Calculated elastic constant C44, bulk modulus and maximum zone-centre phonon frequency without LO shift for crystals of two elements

For 8 crystals of two elements, the elastic constant C44, bulk modulus and maximum zone-centre phonon frequency without LO shift were computed at the MACE-MPA-0 level in MACE 0.3.16 and are listed here.

```
crystal              C44 (GPa)  bulk modulus (GPa)  max. phonon at Γ, no LO shift (cm⁻¹)
CoSi (P2_13)               137               253.9                                 413.3
AgW4 (I4/mmm)               86               221.7                                 159.3
V13Ni3 (P4/mmm)             63               197.1                                 268.9
NbZn2 (cubic Laves)         66               148.1                                 296.0
TaAg3 (Cu3Au type)          54               116.0                                 134.4
ZnCu (CsCl type)            84               111.8                                 188.1
Al5Co (R-3c)                29               106.5                                 345.7
LaAl6 (P4/nbm)              25                75.9                                 363.8
```

There was a general trend in the table for the elastic constant C44 to be higher when the bulk modulus was higher. V13Ni3 and ZnCu went against the tendency. The bulk modulus was higher for V13Ni3 (197.1 GPa) than for ZnCu (111.8 GPa), while the elastic constant C44 of V13Ni3 (63 GPa) was lower than that of ZnCu (84 GPa). Of the crystals in the table, CoSi had the highest elastic constant C44 (137 GPa) and LaAl6 the lowest elastic constant C44 (25 GPa).